Formation energy, density, mean nearest-neighbour distance and density of states near the Fermi level across crystals that contain silver

For 6 crystals that contain silver, the table gives the formation energy, density, mean nearest-neighbour distance and density of states near the Fermi level as calculated with r2SCAN in VASP 6.6.1.

```
crystal	structure	formation energy (eV/atom)	density (g/cm³)	mean nearest-neighbour distance (Å)	DOS within 0.2 eV of the Fermi level (states/eV per atom)
CsRbAgAuCl6	F-43m	-1.2477	4.553	2.7552	0.232
Ag3Au3Sn2	P-6m2	-0.0092	12.600	2.9460	0.257
AlCu2Ag	Pm	-0.0079	7.866	2.5816	0.271
Ag5Hg4	I4/mmm	0.0464	12.647	2.9291	0.276
In3CuAg2Sn2	Pm	0.0781	8.028	2.7945	0.403
Ag2Mo5	Fmmm	0.3166	10.273	2.6866	0.662
```

The ranking by formation energy and the ranking by density of states near the Fermi level coincide throughout the table.